### Table of defect formation energy, maximum gap near the Fermi level, outward shift of the neighbours and maximum shift of a host atom for point defects in crystals that contain molybdenum

The table holds calculated defect formation energy, maximum gap near the Fermi level, outward shift of the neighbours and maximum shift of a host atom. It covers 8 point defects in crystals that contain molybdenum. The calculations used rev-vdW-DF2 in VASP 6.6.1.

```
crystal    crystal structure                                              defect  defect formation energy (eV)  max. gap near the Fermi level (eV)  mean outward shift of neighbours (Å)  max. shift of a host atom (Å)
Mo2Te2SeS               P3m1                  S-on-Se antisite, cell of 24 atoms                        -0.481                               0.493                                -0.028                           0.03
W3MoTeSe7               P3m1          Se vacancy (site 6 of 7), cell of 35 atoms                         3.081                               0.320                                -0.006                           0.07
Mo2Te3Se               P-3m1   Se-on-Te antisite (site 1 of 3), cell of 36 atoms                        -0.607                               0.299                                -0.060                           0.06
MoTeSe                 P-6m2                 Se-on-Te antisite, cell of 24 atoms                        -0.715                               0.574                                -0.037                           0.04
Mo2TeSe3                P3m1                 Se-on-Te antisite, cell of 24 atoms                        -0.790                               0.705                                -0.033                           0.03
WMo3Te8                 Imm2    W-on-Mo antisite (site 2 of 2), cell of 24 atoms                         0.618                               0.735                                 0.003                           0.01
WMoS4                   Pmma  S vacancy (next to 1 Mo and 2 W), cell of 23 atoms                         3.371                               0.387                                -0.037                           0.05
WMoTe2Se2              P-6m2                  W-on-Mo antisite, cell of 24 atoms                         0.607                               0.759                                 0.005                           0.01
```

As a rule, the maximum gap near the Fermi level is smaller where the maximum shift of a host atom is larger. The rule is not strict. An exception: the Se vacancy in W3MoTeSe7 has a larger maximum shift of a host atom than the Se-on-Te antisite in Mo2Te3Se (0.07 Å against 0.06 Å). Its maximum gap near the Fermi level is larger all the same (0.320 eV against 0.299 eV).